## Table of effective hole mass, minimum direct gap and effective electron mass for crystals of space group Cm

For each of 12 crystals of space group Cm, the table shows the effective hole mass, minimum direct gap and effective electron mass. These figures were computed with r2SCAN, using VASP 6.6.1. The structures were relaxed with a different method, PBEsol, before these calculations.

```
crystal      hole mass (mₑ)  minimum direct gap (eV)  electron mass (mₑ)
YAl2InN4              1.549                     2.42               0.242
Sc3Al2GaN6            1.545                     3.26               1.091
Hg4Te2SeS             1.199                     1.44               0.476
Sc2InBN4              1.184                     1.27               0.210
ScInN2                0.733                     1.91               0.532
Y3Sc2InN6             0.660                     1.34               0.349
Y4Sc2GaInN8           0.633                     1.32               0.342
Sc3GaInN5             0.528                     1.84               0.475
MgZnSe2               0.442                     2.47               0.177
Sc2AlN3               0.438                     2.71               0.587
GaInN2                0.273                     1.12               0.097
Ga2In4As3P3           0.122                     0.66               0.056
```

Where the minimum direct gap is larger, the effective electron mass is mostly larger too. Not every crystal fits. MgZnSe2 has the larger minimum direct gap (2.47 eV, against 1.44 eV for Hg4Te2SeS) but the smaller effective electron mass (0.177 mₑ, against 0.476 mₑ). The tendency also fails for YAl2InN4 and Y3Sc2InN6. With 2.42 eV against 1.34 eV, YAl2InN4 has the larger minimum direct gap, but its effective electron mass is smaller: 0.242 mₑ compared with 0.349 mₑ for Y3Sc2InN6.